## Calculated Poisson's ratio, formation energy, transverse speed of sound and longitudinal speed of sound of crystals that contain magnesium

Calculations with SevenNet-0+D3(BJ) in SevenNet provided the Poisson's ratio, formation energy, transverse speed of sound and longitudinal speed of sound of 12 crystals that contain magnesium, which are listed in the table below.

```
crystal       structure  Poisson's ratio  formation energy (eV/atom)  transverse speed of sound (km/s)  longitudinal speed of sound (km/s)
BaSr2MgGe2O8      P-3m1           0.2646                       -2.61                              3.21                               5.679
Mg8ZnCdO10         C2/m           0.2648                       -2.52                              4.31                               7.620
Rb2BaMgP2O8       P-3m1           0.2973                       -2.64                              2.81                               5.241
MgZr2O5            Cmcm           0.3306                       -3.22                              3.52                               6.994
MgZrTiO5         Cmc2_1           0.3315                       -3.13                              3.76                               7.497
MgNb2O6        P2_12_12           0.3321                       -2.66                              3.26                               6.510
MgHf2ZnO6            R3           0.3327                       -2.99                              2.76                               5.518
Mg5SeS4            Imm2           0.3369                       -1.44                              2.92                               5.882
Mg2HgSeS2          Imm2           0.3689                       -1.00                              1.83                               4.026
MgZnGeO4             Cm           0.3707                       -1.86                              2.48                               5.461
MgCdHg2Te4           Pc           0.4067                       -0.34                              1.11                               2.796
MgHg3O4              Pm           0.4475                       -0.86                              1.08                               3.513
```

Of all entries, MgCdHg2Te4 shows the highest formation energy and MgZr2O5 the lowest, with values of -0.34 eV/atom and -3.22 eV/atom. The table shows a tendency for the transverse speed of sound to be lower in crystals whose formation energy is higher. The trend does not hold for Mg8ZnCdO10 and MgHf2ZnO6. Although the formation energy of Mg8ZnCdO10 is higher, at -2.52 eV/atom compared with -2.99 eV/atom, its transverse speed of sound is higher: 4.31 km/s against 2.76 km/s. Splitting the table by whether the crystals contain mercury gives a mean formation energy of -0.73 eV/atom for those 3 and -2.56 eV/atom for the rest. These calculations leave open whether every crystal listed can be made, and several exist only on paper.